Calculated here with SevenNet-l3i5 in SevenNet: mean nearest-neighbour distance and density of 12 crystals of space group Cc that contain oxygen, one row per crystal. The mean atomic mass is not a calculated result but follows directly from the formula.

\begin{tabular}{lrrr}
\hline
crystal & mean nearest-neighbour distance (Å) & density (g/cm³) & mean atomic mass (u) \\
\hline
Ba2SO & 2.6951 & 4.50 & 81 \\
MgZn2O3 & 1.9935 & 4.55 & 34 \\
TiRuO3 & 1.9706 & 6.27 & 39 \\
Lu4NbAlO10 & 1.9389 & 7.17 & 61 \\
Ga2PbO4 & 1.9239 & 6.17 & 59 \\
WSnO5 & 1.9154 & 7.20 & 55 \\
Mg2SiSnO6 & 1.8473 & 4.17 & 29 \\
VWO5 & 1.8457 & 6.36 & 45 \\
AlInO3 & 1.8396 & 4.07 & 38 \\
VCuAsO6 & 1.7431 & 3.88 & 32 \\
SiGeN2O & 1.7054 & 3.66 & 29 \\
SiO2 & 1.6211 & 2.10 & 20 \\
\hline
\end{tabular}

Crystals with a higher mean atomic mass tend to have a higher density as well, though not in every case. An exception is Ba2SO against VWO5. Its mean atomic mass is higher (81 u against 45 u), yet its density is lower (4.50 g/cm³ against 6.36 g/cm³). Heavier atoms, lower density: for Ba2SO this comes from the larger volume per atom, 29.8 Å³ compared with 11.7 Å³ for VWO5. Of all entries, WSnO5 comes out with the highest density (7.20 g/cm³) and SiO2 with the lowest density (2.10 g/cm³).